## Table of minimum direct gap and formation energy for crystals of space group Immm that contain nitrogen

The data set covers 10 crystals of space group Immm that contain nitrogen. For each of them the table gives the minimum direct gap and formation energy, calculated with PBE in SIESTA.

| crystal | minimum direct gap (eV) | formation energy (eV/atom) |
|---|---|---|
| YIn2N3 | 0.350 | −0.5512 |
| YGa2N3 | 0.646 | −0.6604 |
| YSc2In2N5 | 1.009 | −1.1427 |
| Y2InN3 | 1.407 | −1.2443 |
| YAl2N3 | 1.939 | −1.3200 |
| Sc2InN3 | 1.597 | −1.3460 |
| Sc2AlN3 | 1.617 | −1.8106 |
| Sc6InN7 | 0.500 | −1.8424 |
| Sc6GaN7 | 0.502 | −1.8875 |
| Sc6AlN7 | 0.461 | −2.0390 |

In this table I see no clear relation between the formation energy and the minimum direct gap.